Maximum shift of a host atom and outward shift of the neighbours calculated for point defects in crystals that contain tellurium

This table records the calculated maximum shift of a host atom and outward shift of the neighbours for 12 point defects in crystals that contain tellurium. All calculations were done with SevenNet-0 in SevenNet.

| crystal | crystal structure | defect | max. shift of a host atom (Å) | mean outward shift of neighbours (Å) |
|---|---|---|---|---|
| Ag2Te | P2_1/c | Ag vacancy (10-fold site), cell of 23 atoms | 0.188 | -0.05 |
| Mg3Cd3Te2S4 | Pm | Cd-on-Mg antisite (site 1 of 3), cell of 48 atoms | 0.095 | 0.09 |
| Pb2TeO5 | C2/c | O vacancy (site 2 of 3), cell of 31 atoms | 0.327 | -0.07 |
| PdPtTeS | Pmm2 | Pd-on-Pt antisite, cell of 32 atoms | 0.133 | 0.01 |
| Cd6TeSe3S2 | Pm | S-on-Se antisite (site 3 of 3), cell of 24 atoms | 0.101 | -0.08 |
| Zn5TeC2 | P-62m | C vacancy, −2% biaxial strain in the (0001) plane, cell of 23 atoms | 0.192 | -0.10 |
| Ni3TeO6 | R3 | Ni vacancy (site 2 of 3), cell of 39 atoms | 0.227 | 0.10 |
| Ga2Te5 | I4/m | Te vacancy (3-fold site), cell of 27 atoms | 0.133 | 0.01 |
| Bi2Sb2Te2SeS3 | – | S-on-Sb antisite (3-fold site), sheet, cell of 20 atoms | 0.999 | 0.28 |
| Be4TeO7 | F-43m | Te vacancy, cell of 47 atoms | 0.030 | 0.00 |
| Hg6Te3Se2S | P3m1 | Se vacancy (site 2 of 2), cell of 35 atoms | 2.467 | -0.19 |
| Ga2CdTe4 | I-4 | Cd vacancy, cell of 34 atoms | 0.455 | -0.41 |

Of the crystals in the table, the S-on-Sb antisite in Bi2Sb2Te2SeS3 had the largest outward shift of the neighbours, at 0.28 Å, and the Cd vacancy in Ga2CdTe4 the smallest outward shift of the neighbours, at -0.41 Å. In this table, the maximum shift of a host atom and the outward shift of the neighbours showed no clear relation.